# A comparison of ionisation energy and minimum direct gap across films that contain mercury

The ionisation energy and minimum direct gap shown below were computed for 11 films that contain mercury using LDA in GPAW. The structures used here had previously been relaxed with PBEsol.

```
crystal            crystal structure                     film  ionisation energy (eV)  minimum direct gap (eV)
K2HgO2(110)                   I4/mmm                    8.3 Å                   4.501                    2.200
HgTe(110)                          –  12 Å, Te at the surface                   4.962                    0.361
HgS(10-10)                    P6_3mc                    3.6 Å                   5.100                    0.676
Ga2HgSe2(010)                   C2/m                    3.7 Å                   5.108                    1.432
Hg3Te2Se(11-20)                 P3m1                    9.1 Å                   5.229                    0.563
Cd2HgTe2Se(11-20)               P3m1                    6.7 Å                   5.432                    1.119
HgCdTe2(11-20)                  P3m1                    6.9 Å                   5.505                    1.357
Hg2SeS(110)                   Pmc2_1                   11.0 Å                   5.612                    0.401
Hg2AsI(11-20)                    R3m                    6.8 Å                   5.679                    1.584
HgCdSe2(11-20)                  P3m1                    8.7 Å                   5.808                    1.053
CdHgSeS(11-20)                   R3m                    4.2 Å                   5.810                    1.439
```

The minimum direct gap does not follow the ionisation energy in any recognizable way across these crystals.